**Calculated volume per atom and density of crystals that contain caesium**

We calculate the volume per atom and density of 6 crystals that contain caesium with PBEsol+D3(BJ), using VASP 6.6.1, and collect the results in the table below. The mean atomic mass needs no calculation, since the formula fixes it.

| crystal | mean atomic mass (u) | volume per atom (Å³) | density (g/cm³) |
|---|---|---|---|
| CsSnI3 (cubic perovskite) | 126.46 | 43.64 | 4.812 |
| CsGeI3 (cubic perovskite) | 117.25 | 37.81 | 5.149 |
| CsCdF3 (cubic perovskite) | 60.46 | 17.49 | 5.740 |
| Cs2Pb2Br3Cl3 (R-3m) | 102.63 | 36.43 | 4.677 |
| CsNaPb2Br6 (P4/mmm) | 104.97 | 38.73 | 4.501 |
| CsPbI3 (cubic perovskite) | 144.16 | 46.31 | 5.170 |

Crystals with a higher mean atomic mass mostly have a larger volume per atom as well. The tendency does not hold for CsGeI3 and CsNaPb2Br6. With 117.25 u against 104.97 u, CsGeI3 has the higher mean atomic mass, yet its volume per atom (37.81 Å³) is smaller than that of CsNaPb2Br6 (38.73 Å³).